Using MACE 0.3.16 at the MACE-MPA-0 level, we computed the defect formation energy and maximum shift of a host atom of 8 point defects in crystals that contain oxygen. The table collects these results.

\begin{tabular}{lrrrr}
\hline
crystal & crystal structure & defect & defect formation energy (eV) & max. shift of a host atom (Å) \\
\hline
TiO2 & P3\_121 & H interstitial, cell of 28 atoms & -0.32 & 0.9 \\
Mg3ZnO4 & R-3m & O interstitial, cell of 33 atoms & 2.22 & 0.6 \\
ScAl3O6 & R3 & Al vacancy (site 2 of 3), cell of 39 atoms & 10.98 & 0.5 \\
Zr3HfO8 & P-4m2 & Zr vacancy (site 1 of 2), cell of 47 atoms & 15.17 & 0.4 \\
SiGe2SnO8 & Imm2 & O vacancy (site 3 of 4), cell of 35 atoms & 4.28 & 0.3 \\
AlGa2InO6 & Cm & Li interstitial, cell of 31 atoms & -0.64 & 0.2 \\
Ba2ZrNbO6 & Fm-3m & Ba vacancy, cell of 29 atoms & 1.90 & 0.1 \\
ScInO3 & P6\_3/mmc & In-on-Sc antisite, cell of 30 atoms & 5.04 & 0.1 \\
\hline
\end{tabular}

The defect formation energy does not follow the maximum shift of a host atom in any recognisable way in this set. The defects are neutral, and their energies are for atoms exchanged with the pure elements.